The table below lists the density of states near the Fermi level, mean nearest-neighbour distance and density of 12 crystals of two elements, which I calculated with PBEsol in the unnamed plane-wave code. Unlike the calculated columns, the mean atomic mass needs nothing beyond the formula.

| crystal | structure | DOS within 0.2 eV of the Fermi level (states/eV per atom) | mean atomic mass (u) | mean nearest-neighbour distance (Å) | density (g/cm³) |
|---|---|---|---|---|---|
| AgRu3 | P4/mmm | 1.27 | 102.77 | 2.643 | 12.04 |
| Ag2Cl3 | R-3c | 1.03 | 64.42 | 2.594 | 4.88 |
| PtSn | P6/mmm | 0.77 | 156.90 | 2.781 | 12.62 |
| Pd5Sn | R32 | 0.64 | 108.47 | 2.767 | 11.78 |
| La3Sn7 | Cmmm | 0.53 | 124.77 | 3.223 | 7.56 |
| TaMo2 | CdI2 type | 0.50 | 124.28 | 2.734 | 12.90 |
| BeCu2 | cubic Laves | 0.50 | 45.37 | 2.448 | 6.44 |
| Al2N | I4_1/amd | 0.38 | 22.66 | 1.959 | 3.29 |
| CaZn5 | P6/mmm | 0.33 | 61.16 | 2.653 | 6.08 |
| YCd3 | Fm-3m | 0.32 | 106.53 | 3.052 | 8.09 |
| Ag5Sn | R32 | 0.27 | 109.68 | 2.904 | 10.36 |
| Si3C2 | Cm | 0.13 | 21.66 | 1.835 | 3.02 |

The mean nearest-neighbour distance ranges from 1.835 Å for Si3C2 to 3.223 Å for La3Sn7. The data show a positive link between mean atomic mass and mean nearest-neighbour distance, although some crystals may not follow it. An example against the trend: TaMo2 has a higher mean atomic mass than YCd3, 124.28 u compared with 106.53 u, and still a smaller mean nearest-neighbour distance, 2.734 Å compared with 3.052 Å.